**Table of density, mean nearest-neighbour distance and minimum direct gap for crystals of space group I4/mmm**

Below are the density, mean nearest-neighbour distance and minimum direct gap of 10 crystals of space group I4/mmm. The values come from PBE calculations done in VASP, not from measurement.

<table>
<tr><th>crystal</th><th>density (g/cm³)</th><th>mean nearest-neighbour distance (Å)</th><th>minimum direct gap (eV)</th></tr>
<tr><td>Ca4Bi2O</td><td>5.2</td><td>2.727</td><td>1.11</td></tr>
<tr><td>Mg3ZnO4</td><td>4.3</td><td>2.126</td><td>3.38</td></tr>
<tr><td>K2La2Sn3O10</td><td>5.6</td><td>2.168</td><td>1.53</td></tr>
<tr><td>Mg5Te4S</td><td>4.4</td><td>2.785</td><td>0.88</td></tr>
<tr><td>CdPb2Cl6</td><td>4.8</td><td>2.753</td><td>2.44</td></tr>
<tr><td>Li2Nb2PbO7</td><td>5.9</td><td>2.051</td><td>2.21</td></tr>
<tr><td>CsRb3Br2Cl2</td><td>3.0</td><td>3.450</td><td>4.44</td></tr>
<tr><td>Ba2ZrS4</td><td>4.1</td><td>2.697</td><td>0.80</td></tr>
<tr><td>Nb2O5</td><td>3.3</td><td>1.917</td><td>1.04</td></tr>
<tr><td>Sc3GaN4</td><td>4.8</td><td>2.222</td><td>0.57</td></tr>
</table>

Sorting by the minimum direct gap does not put the mean nearest-neighbour distance in any recognisable order here. At the top of the range in minimum direct gap sits CsRb3Br2Cl2 with 4.44 eV, and at the bottom Sc3GaN4 with 0.57 eV. The densities here come from PBE, which usually gives volumes slightly larger than measured and therefore densities slightly too low.